## Crystals that contain molybdenum: calculated volume per atom and net spin moment per atom

The volume per atom and net spin moment per atom shown in the table for 12 crystals that contain molybdenum are not measured but computed, using PBE+U as implemented in VASP.

| crystal | structure | volume per atom (Å³) | net moment per atom (μB) |
|---|---|---|---|
| Sr2MnMoO6 | P2_1/c | 13.27 | 0.0 |
| NaCoMo2O8 | P-1 | 15.40 | 0.0 |
| NaV5MoO15 | Cm | 13.16 | 0.1 |
| GdCo10Mo2 | Immm | 12.82 | 0.4 |
| Na2VMo2O8 | P-1 | 12.17 | 0.2 |
| Fe2Mo2O7 | Fdd2 | 13.98 | 0.0 |
| GdRe3MoSi2 | Pnnm | 16.96 | 1.0 |
| Ba3V2MoO9 | P1 | 13.82 | 0.3 |
| Sr4VMo2O12 | P-1 | 12.94 | 0.1 |
| Ba2MnMoO6 | Fm-3m | 14.15 | 0.0 |
| Ba3Fe2MoO9 | P6_3/mmc | 13.78 | 0.0 |
| Ba3Cr2MoO9 | P6_3/mmc | 13.59 | 0.0 |

GdRe3MoSi2 stands out with a volume per atom of 16.96 Å³, the largest in the table, while the volume per atom of Na2VMo2O8, at 12.17 Å³, is the smallest. In this table, the volume per atom and the net spin moment per atom show no clear relation to each other. Among the crystals in the table, 4 contain vanadium. Their mean volume per atom is 13.02 Å³, whereas the mean for the others is 14.24 Å³.